# Crystals that contain chromium: degree of spin polarisation near the Fermi level and formation energy

The degree of spin polarisation near the Fermi level and formation energy shown here were obtained from PBE calculations in CP2K 2026.2 for 10 crystals that contain chromium.

| crystal | structure | degree of spin polarisation (%) | formation energy (eV/atom) |
|---|---|---|---|
| ZrNbCrN3 | Imm2 | 25.94 | -1.106 |
| HfCr2CN2 | I4/mmm | 65.77 | -0.641 |
| NbCrC2 | P4/mmm | 40.67 | -0.187 |
| HfCr3N4 | Pm-3m | 9.17 | -0.901 |
| HfTiCrN3 | Imm2 | 21.48 | -1.375 |
| HfCrCN | R3m | 58.08 | -0.884 |
| CrMoC2 | R-3m | 26.87 | 0.069 |
| CrAsO4 | I-4 | 100.00 | -1.257 |
| MnCrSe2 | Imm2 | 37.58 | -0.479 |
| CrCu2SnS4 | I-42m | 68.96 | -0.395 |

At the top end, the formation energy of CrMoC2 was 0.069 eV/atom. At the bottom end was HfTiCrN3, with a formation energy of -1.375 eV/atom. I looked for a link between degree of spin polarisation near the Fermi level and formation energy but found none that was clear in these data. Averaged over the 5 crystals that contain nitrogen, the formation energy was -0.981 eV/atom. For the other crystals it was -0.450 eV/atom.